This table gives the elastic constant C13, bulk modulus and elastic constant C44 of 11 crystals of space group R-3m. The values are results of calculations with MACE-MPA-0 in MACE.

```
crystal      C13 (GPa)  bulk modulus (GPa)  C44 (GPa)
AlRe3              217                 322         54
Zr2Hf2NbO10        218                 251        165
Zr3CrN4            153                 227        123
Zr2Co3Os           150                 189         63
ScZn2Al3O8         106                 180         74
Y3In2N5             76                 146         69
InAuS2              52                  63         10
MgAl                38                  54         28
CaZrSb2             39                  51         43
Li4ZnP2             10                  36          5
GePb4               25                  29          6
```

The elastic constant C44 spans a range from 5 GPa for Li4ZnP2 to 165 GPa for Zr2Hf2NbO10. On the whole, the elastic constant C44 is higher where the elastic constant C13 is higher. This is a tendency, not a law. Compare AlRe3 and ScZn2Al3O8. The elastic constant C13 of AlRe3 is higher, at 217 GPa against 106 GPa. Yet its elastic constant C44 is lower: 54 GPa against 74 GPa.